# Computed maximum zone-centre phonon frequency without LO shift, elastic constant C44 and Young's modulus of selected crystals that contain barium

This table gives calculated values of the maximum zone-centre phonon frequency without LO shift, elastic constant C44 and Young's modulus for 9 crystals that contain barium. All calculations were carried out with PBEsol in CP2K.

| crystal | structure | max. phonon at Γ, no LO shift (cm⁻¹) | C44 (GPa) | Young's modulus (GPa) |
|---|---|---|---|---|
| BaSiO3 | cubic perovskite | 526.5 | 220 | 333 |
| BaZrO3 | cubic perovskite | 489.3 | 89 | 249 |
| Ba2NbGaO6 | P4/mmm | 687.2 | 107 | 246 |
| Ba2ZrSnO6 | P4/mmm | 741.3 | 92 | 236 |
| BaTaPO2 | P4/mmm | 423.9 | 59 | 210 |
| Ba2HfSe2S2 | I4/mmm | 351.6 | 20 | 78 |
| BaPd2SbP | P4mm | 281.6 | 27 | 67 |
| Ba3GaO | Pm-3m | 206.8 | 19 | 51 |
| BaCdF4 | R-3m | 332.6 | 31 | 42 |

Crystals with a higher maximum zone-centre phonon frequency without LO shift tend to have a higher elastic constant C44 as well, although the trend is not perfect. Compare Ba2ZrSnO6 with BaSiO3: Ba2ZrSnO6 has the higher maximum zone-centre phonon frequency without LO shift (741.3 cm⁻¹ against 526.5 cm⁻¹) but the lower elastic constant C44 (92 GPa against 220 GPa). Ba2ZrSnO6 has the highest maximum zone-centre phonon frequency without LO shift in the table, at 741.3 cm⁻¹, whereas the lowest maximum zone-centre phonon frequency without LO shift belongs to Ba3GaO, at 206.8 cm⁻¹. For the 6 crystals that contain oxygen, the mean maximum zone-centre phonon frequency without LO shift comes to 512.5 cm⁻¹. For all other crystals it is 321.9 cm⁻¹. Bear in mind that these calculations say nothing about whether every crystal here can be synthesised. Some are known only as computed structures.